Electron affinity, band gap and ionisation energy in a set of films that contain gallium

I calculated the electron affinity, band gap and ionisation energy of 7 films that contain gallium with vdW-DF2 in SIESTA and list the results in the table below. For the crystal structures, I relied on a prior relaxation performed with PBEsol.

| crystal | crystal structure | film | electron affinity (eV) | band gap (eV) | ionisation energy (eV) |
|---|---|---|---|---|---|
| GaInSbAs(11-20) | R3m | 6.5 Å | 4.522 | 0.286 | 4.808 |
| Al2Ga2InP5(11-20) | R3m | 5.9 Å | 4.894 | 0.698 | 5.592 |
| GaInN2(11-20) | P3m1 | 8.4 Å | 4.921 | 0.726 | 5.647 |
| AlGaInN3(11-20) | P3m1 | 9.8 Å | 4.513 | 1.066 | 5.579 |
| GaAgSe2(110) | I-42d | 8.4 Å | 4.479 | 1.423 | 5.901 |
| GaN(10-10) | wurtzite | 11.0 Å | 4.314 | 1.619 | 5.933 |
| Ga2O3(100) | C2/m | 17.9 Å | 5.246 | 2.155 | 7.401 |

At the upper end of the band gap values lies Ga2O3(100) with 2.155 eV. At the lower end lies GaInSbAs(11-20) with 0.286 eV. I observe a tendency for the ionisation energy to increase along with the band gap, with some exceptions. Compare AlGaInN3(11-20) and Al2Ga2InP5(11-20). The band gap of AlGaInN3(11-20) is larger (1.066 eV against 0.698 eV), but its ionisation energy is lower (5.579 eV against 5.592 eV), contrary to the tendency. I find a mean band gap of 0.694 eV for the 4 crystals that contain indium, and of 1.732 eV for all others.